# Band gap and volume per atom of crystals that contain sodium

The table below lists 8 crystals that contain sodium with their band gap and volume per atom, all calculated with PBEsol in VASP 6.6.1.

| crystal | structure | band gap (eV) | volume per atom (Å³) |
|---|---|---|---|
| Na4I3BrO12 | R3 | 3.83 | 15.45 |
| Na3GaO3 | C2/m | 2.37 | 13.56 |
| K3Na5S4 | P-43m | 2.33 | 26.89 |
| Na2HfMoO6 | R3 | 1.84 | 11.91 |
| NaLiCu2Te2 | P-3m1 | 0.92 | 20.40 |
| Na2ScBiSb | P4/nmm | 0.00 | 30.23 |
| Na3SbAs2Br2 | Fmm2 | 0.00 | 25.66 |
| NaAs | zinc blende | 0.00 | 33.70 |

There is a tendency for the volume per atom to be smaller where the band gap is larger. The trend breaks for Na4I3BrO12 and Na2HfMoO6. Although Na4I3BrO12 has the larger band gap of the two (3.83 eV and 1.84 eV), its volume per atom is larger, at 15.45 Å³ against 11.91 Å³.

The same happens with K3Na5S4 and NaLiCu2Te2. Although K3Na5S4 has the larger band gap, 2.33 eV against 0.92 eV, its volume per atom of 26.89 Å³ is larger than that of NaLiCu2Te2, which is 20.40 Å³. Averaged over the 3 entries that contain oxygen, the band gap is 2.68 eV. The remaining crystals average 0.65 eV.